Crystals that contain zinc: calculated band gap and mean nearest-neighbour distance

The table lists the band gap and mean nearest-neighbour distance of 9 crystals that contain zinc, calculated with PBEsol in VASP.

| crystal | structure | band gap (eV) | mean nearest-neighbour distance (Å) |
|---|---|---|---|
| ZnGeN2 | Pmc2_1 | 1.33 | 1.90 |
| ZnAl3GaCdO8 | R3m | 2.82 | 1.95 |
| Na3LiZn2S4 | Imm2 | 1.49 | 2.46 |
| Zr2ZnAl2Ni | C2/m | 0.00 | 2.55 |
| Zn4CdNiAu2 | R-3m | 0.00 | 2.57 |
| Rb2ZnNiCl6 | P-3m1 | 1.18 | 2.60 |
| ZnPt | P4/mmm | 0.00 | 2.65 |
| MgZnSe2 | P4/mmm | 0.00 | 2.68 |
| ZnPbTeS | P4/mmm | 0.00 | 2.85 |

For the majority of entries, a larger mean nearest-neighbour distance is accompanied by a smaller band gap. Comparing Rb2ZnNiCl6 with Zr2ZnAl2Ni gives a counterexample. The mean nearest-neighbour distance of Rb2ZnNiCl6 (2.60 Å) exceeds that of Zr2ZnAl2Ni (2.55 Å), while the band gap of Rb2ZnNiCl6 (1.18 eV) is larger than that of Zr2ZnAl2Ni (0.00 eV).